A look at elastic constant C11, elastic constant C12, minimum optical phonon frequency and elastic constant C33 across crystals that contain gold

This table lists elastic constant C11, elastic constant C12, minimum optical phonon frequency and elastic constant C33 for 6 crystals that contain gold, all calculated with LDA in GPAW.

| crystal | structure | C11 (GPa) | C12 (GPa) | min. optical phonon at Γ (cm⁻¹) | C33 (GPa) |
|---|---|---|---|---|---|
| KAuCl4 | I4/mcm | 29 | 18 | 23 | 29.9 |
| Ba2AgAuBi2 | P-6m2 | 107 | 50 | 22 | 51.5 |
| LiAuSn2 | P-3m1 | 73 | 52 | 105 | 69.4 |
| NaAuSe | P6_3/mmc | 124 | 104 | 18 | 33.4 |
| AgAu2Sn | P-6m2 | 100 | 112 | 82 | 145.2 |
| AlAuO2 | R-3m | 342 | 113 | 119 | 548.2 |

The highest minimum optical phonon frequency in the table belongs to AlAuO2, at 119 cm⁻¹, and the lowest to NaAuSe, at 18 cm⁻¹. There's a general trend here: the higher the minimum optical phonon frequency, the higher the elastic constant C33, more or less. One exception is KAuCl4 against Ba2AgAuBi2: KAuCl4 has the higher minimum optical phonon frequency (23 cm⁻¹ versus 22 cm⁻¹), but its elastic constant C33 is lower, 29.9 GPa versus 51.5 GPa.